A table of 12 crystals that contain oxygen is given below, with the static permittivity and refractive index of each. These quantities were computed with PBE, and VASP 6.6.1 was used for the calculations.

| crystal | static relative permittivity | long-wavelength refractive index |
|---|---|---|
| ScNbN2O (Cmmm) | 34 | 2.6 |
| Sr4PdO6 (R-3c) | 17 | 2.2 |
| LuGaO3 (R3c) | 17 | 2.1 |
| MgZnSn2O6 (R3) | 14 | 2.1 |
| SiGe3O8 (Cmmm) | 15 | 2.1 |
| Nb2O5 (C2/m) | 36 | 2.1 |
| BaO2 (I4/mmm) | 18 | 1.9 |
| K8SeO3 (Pm-3m) | 12 | 1.8 |
| ZrSiO4 (P321) | 5 | 1.6 |
| LiCNO (Cm) | 10 | 1.6 |
| Na2SeO4 (Fddd) | 6 | 1.6 |
| GeO2 (Fd-3m) | 6 | 1.6 |

The lowest static permittivity in this set, 5, belongs to ZrSiO4, and the highest static permittivity, 36, belongs to Nb2O5. When the crystals are compared in pairs, the one with the higher refractive index usually also has the higher static permittivity. The trend does not hold everywhere. Compared with Nb2O5, Sr4PdO6 has a higher refractive index (2.2 against 2.1), but its static permittivity is lower (17 against 36).